### Crystals that contain barium compared by mean nearest-neighbour distance and formation energy

For 14 crystals that contain barium, the mean nearest-neighbour distance and formation energy listed here come from calculations with SevenNet-l3i5, carried out in SevenNet 0.13.0. The mean atomic mass listed in the table is not a result of the calculations. It follows directly from the chemical formula.

| crystal | mean atomic mass (u) | mean nearest-neighbour distance (Å) | formation energy (eV/atom) |
|---|---|---|---|
| BaTi3O6 (R32) | 38 | 2.014 | −2.77 |
| BaSc2NbO6 (R32) | 42 | 2.042 | −2.85 |
| Ba2SrTi3O9 (Pmm2) | 43 | 2.086 | −3.11 |
| Ba3ZrTi2O9 (Amm2) | 50 | 2.139 | −3.13 |
| BaCaInRuO6 (F-43m) | 49 | 2.174 | −1.81 |
| BaSrZr2O6 (R3m) | 50 | 2.233 | −3.21 |
| Ba3Sc2O6 (I4/mmm) | 54 | 2.236 | −3.04 |
| BaSr2Zr3O9 (P4/mmm) | 49 | 2.274 | −3.20 |
| Ba4ZrHf3O12 (Im-3m) | 68 | 2.276 | −3.34 |
| BaFe2As2 (I4/mmm) | 80 | 2.546 | −0.59 |
| Ba3CaSi8 (Cmmm) | 56 | 2.716 | −0.32 |
| BaP2 (P6/mmm) | 66 | 2.749 | −0.69 |
| Ba2NF (R-3m) | 77 | 2.834 | −1.77 |
| K2Ba3Sr3 (R3m) | 94 | 4.164 | 0.09 |

The largest mean nearest-neighbour distance in the table belongs to K2Ba3Sr3, at 4.164 Å, while BaTi3O6 sits at the other end with 2.014 Å. Broadly speaking, a larger mean nearest-neighbour distance goes hand in hand with a higher mean atomic mass in this table. BaSr2Zr3O9 and Ba3ZrTi2O9 go against the tendency: BaSr2Zr3O9 has the larger mean nearest-neighbour distance of the two (2.274 Å against 2.139 Å), while its mean atomic mass is lower (49 u against 50 u).